For 15 films with (001) faces that contain tantalum, the density of states near the Fermi level, work function and surface energy were calculated with PBEsol, using VASP, and are collected in the table below.

| crystal | crystal structure | film | DOS within 0.2 eV of the Fermi level (states/eV per atom) | work function (eV) | surface energy (J/m²) |
|---|---|---|---|---|---|
| TaB(001) | Cmcm | 9.4 Å | 0.281 | 3.7 | 3.80 |
| Ta2NbV2C5(001) | Immm | 15.3 Å | 0.536 | 4.2 | 3.76 |
| TaW2Mo(001) | C2/c | 9.0 Å | 0.679 | 4.7 | 3.22 |
| Ta2B(001) | Pbcn | 11.3 Å | 0.587 | 3.8 | 3.14 |
| Ta6Mo(001) | C2/m | 14.5 Å | 1.086 | 3.9 | 3.05 |
| Ta(001) | bcc | 10.0 Å | 0.824 | 3.9 | 2.76 |
| TaNi2(001) | I4/mmm | 15.6 Å | 0.580 | 5.2 | 2.74 |
| HfTa2Si4Ge2(001) | C222 | 13.4 Å | 0.492 | 4.3 | 2.69 |
| Ta2Nb2Mo2C3(001) | C2/m | 20.9 Å | 0.484 | 4.5 | 2.58 |
| Ta2VSi6(001) | C222 | 13.0 Å | 0.686 | 4.0 | 2.58 |
| Ta3Si2Ge4(001) | C2 | 13.4 Å | 0.630 | 4.4 | 2.27 |
| TaGe2(001) | Fddd | 6.7 Å | 0.949 | 4.4 | 1.92 |
| ZrTa2C3(001) | I4/mmm | 13.5 Å | 0.341 | 3.8 | 1.86 |
| HfTa2C3(001) | I4/mmm | 13.5 Å | 0.325 | 3.7 | 1.85 |
| Zr2TaC3(001) | I4/mmm | 20.6 Å | 0.228 | 3.4 | 1.71 |

With 3.80 J/m², the surface energy of TaB(001) is the highest in the table. The surface energy of Zr2TaC3(001), 1.71 J/m², is the lowest. Comparing the density of states near the Fermi level with the surface energy, no clear pattern appears in these data.